**Outward shift of the neighbours and maximum shift of a host atom for a set of point defects in crystals that contain gallium**

The table lists the outward shift of the neighbours and maximum shift of a host atom of 8 point defects in crystals that contain gallium. All values were calculated with PBEsol in the unnamed code.

| crystal | crystal structure | defect | mean outward shift of neighbours (Å) | max. shift of a host atom (Å) |
|---|---|---|---|---|
| Ga2In2AsN3 | R3m | N vacancy (next to 1 Ga), cell of 31 atoms | -0.504 | 0.5 |
| AlGaInSb3 | Cm | Ga vacancy, cell of 35 atoms | -0.356 | 0.5 |
| Ga6Sb3As2P | Cm | Ga vacancy (site 2 of 6), cell of 23 atoms | -0.333 | 0.4 |
| GaAlAs2 | P3m1 | As vacancy (site 5 of 6), cell of 47 atoms | -0.248 | 0.5 |
| Ga4InP5 | R3m | Ga vacancy (site 2 of 4), cell of 29 atoms | -0.162 | 0.2 |
| Ga6SbAsP4 | C222 | As-on-P antisite (site 2 of 2), cell of 48 atoms | 0.068 | 0.1 |
| GaInSb2 | R3m | In-on-Ga antisite (site 1 of 2), cell of 32 atoms | 0.109 | 0.1 |
| Mg2Al3GaO8 | Cm | Al vacancy (4-fold site), cell of 55 atoms | 0.287 | 0.3 |

Crystals with a larger maximum shift of a host atom mostly have a smaller outward shift of the neighbours. The tendency does not hold for the Al vacancy in Mg2Al3GaO8 and the As-on-P antisite in Ga6SbAsP4. The maximum shift of a host atom of the Al vacancy in Mg2Al3GaO8 is larger (0.3 Å, against 0.1 Å for the As-on-P antisite in Ga6SbAsP4). Its outward shift of the neighbours is larger (0.287 Å, against 0.068 Å). Mean maximum shift of a host atom of the 3 crystals that contain aluminium: 0.4 Å. Mean maximum shift of a host atom of the others: 0.3 Å.